# Calculated band gaps for crystals that contain germanium

Using GPAW with SCAN, I calculated the band gaps of 13 crystals that contain germanium, as listed below. The structures were not relaxed in these runs, as that had already been done with LDA. Unlike the other columns, the mean atomic mass came from the formula alone.

```
crystal,structure,band gap (eV),mean atomic mass (u)
Mg2TiGeO6,R3,3.90,26.5
ZrGeO4,Cmmm,2.01,38.0
MoGeO4,Cmmm,0.00,38.8
Mg2HfGeO6,R3,4.89,39.6
ZrGeO3,cubic perovskite,1.67,42.4
SiGe2,Pmn2_1,0.64,57.8
HfGeO3,cubic perovskite,1.75,59.8
Si2Ge3Sn,Imm2,0.40,65.5
Co2NiGe6,P-3m1,0.00,68.0
Mo6SiGe,Pm-3,0.00,84.6
W3Si4Ge2,C2/m,0.00,89.9
Mo3Ge,Pm-3n,0.00,90.1
PtIrGe2,Pmn2_1,0.00,133.1
```

There was a general tendency for a larger band gap to go with a lower mean atomic mass. One exception was HfGeO3: its band gap was larger than that of MoGeO4 (1.75 eV against 0.00 eV), yet its mean atomic mass was higher (59.8 u against 38.8 u). Taking only the 6 crystals that contain oxygen, I got a mean band gap of 2.37 eV. The others gave a mean of 0.15 eV.